Calculated degree of spin polarisation near the Fermi level, maximum atomic spin moment and density of states near the Fermi level of crystals that contain nickel

Shown below are 9 crystals that contain nickel with their degree of spin polarisation near the Fermi level, maximum atomic spin moment and density of states near the Fermi level. All values were calculated with LAK using VASP 6.6.1.

```
crystal     structure  degree of spin polarisation (%)  max. spin moment of an atom (μB)  DOS within 0.2 eV of the Fermi level (states/eV per atom)
AlNi3      Cu3Au type                            44.60                               0.4                                                       0.44
LaNi5          P6/mmm                            55.34                               0.6                                                       0.69
Fe2Ni    antifluorite                            60.30                               3.2                                                       0.65
Ni3Pt            P2/m                            64.88                               0.9                                                       0.82
FeNi2Pt          C2/m                            71.10                               3.3                                                       0.88
Ni3Pt      Cu3Au type                            76.06                               1.0                                                       1.13
Ni2H             R-3m                            76.49                               0.6                                                       1.19
FeNi        CsCl type                            79.76                               3.2                                                       1.43
VNiSi    half-Heusler                            98.92                               1.0                                                       1.04
```

The highest density of states near the Fermi level in the table belongs to FeNi (1.43 states/eV per atom), the lowest to AlNi3 (0.44 states/eV per atom). On the whole, the density of states near the Fermi level and the degree of spin polarisation near the Fermi level rise together: where the density of states near the Fermi level is higher, the degree of spin polarisation near the Fermi level is mostly higher too. The trend does not hold everywhere. Compared with VNiSi, Ni2H has a higher density of states near the Fermi level (1.19 states/eV per atom against 1.04 states/eV per atom), but its degree of spin polarisation near the Fermi level is lower (76.49 % against 98.92 %).